Band gap and density for a set of crystals of space group Pmm2

For 12 crystals of space group Pmm2, band gap and density were computed with the unnamed code at the r2SCAN level and are collected below.

| crystal | band gap (eV) | density (g/cm³) |
|---|---|---|
| Si3Ge | 0.40 | 3.14 |
| TiAl3 | 0.00 | 3.35 |
| TiSi3O8 | 3.76 | 3.48 |
| Ti3SiO8 | 3.31 | 3.85 |
| GaAl3N4 | 3.78 | 4.03 |
| GaAl3As4 | 1.80 | 4.09 |
| ZrSi3O8 | 4.43 | 4.35 |
| B4As3N | 0.35 | 5.05 |
| HfSi3O8 | 4.67 | 5.56 |
| BaZrO3 | 3.71 | 6.18 |
| GeSn3O8 | 1.51 | 6.81 |
| BaNb | 0.00 | 7.00 |

Densities range from 3.14 g/cm³ for Si3Ge to 7.00 g/cm³ for BaNb. The tabulated values show no consistent link between band gap and density. The 3 crystals that contain titanium have a mean density of 3.56 g/cm³, the others 5.13 g/cm³.